The table lists the mean nearest-neighbour distance and transverse speed of sound of 15 crystals that contain lithium, calculated at the SevenNet-0+D3(BJ) level with SevenNet 0.13.0. The mean atomic mass requires no calculation and is obtained from the chemical formula.

| crystal | structure | mean atomic mass (u) | mean nearest-neighbour distance (Å) | transverse speed of sound (km/s) |
|---|---|---|---|---|
| SrLi3InTe4 | P-43m | 82 | 2.86 | 1.4 |
| BaLiCl3 | cubic perovskite | 50 | 2.63 | 2.3 |
| LiLuF4 | P2/c | 43 | 1.97 | 1.8 |
| BaLiF3 | cubic perovskite | 40 | 2.18 | 2.7 |
| LiInO2 | P4_12_12 | 38 | 1.97 | 2.1 |
| BaLiGaF6 | P-31c | 36 | 2.02 | 2.3 |
| BaLiH3 | cubic perovskite | 29 | 2.14 | 2.8 |
| Li3PSeS3 | Cm | 28 | 2.20 | 1.6 |
| NaLiMn2O4 | Pmm2 | 25 | 2.02 | 3.0 |
| Li2SiGeO5 | Cc | 22 | 1.72 | 3.5 |
| Li6PIO5 | F-43m | 22 | 1.88 | 3.2 |
| Li8Ge2SO7 | Pm | 19 | 1.87 | 3.5 |
| Li4Si3GeO10 | P1 | 19 | 1.70 | 3.9 |
| Li8SiGeO8 | Amm2 | 16 | 1.81 | 4.1 |
| NaLi7F8 | Fm-3m | 14 | 2.02 | 3.8 |

Among the crystals considered, Li8SiGeO8 has the highest transverse speed of sound (4.1 km/s), while SrLi3InTe4 has the lowest (1.4 km/s). With some exceptions, the crystals with a higher mean atomic mass show a lower transverse speed of sound. One departure from the trend concerns BaLiF3 and Li3PSeS3: the mean atomic mass of BaLiF3 is higher (40 u versus 28 u), yet its transverse speed of sound (2.7 km/s) is higher than that of Li3PSeS3 (1.6 km/s). Averaged over the 4 crystals that contain germanium, the transverse speed of sound is 3.8 km/s. The other crystals average 2.5 km/s.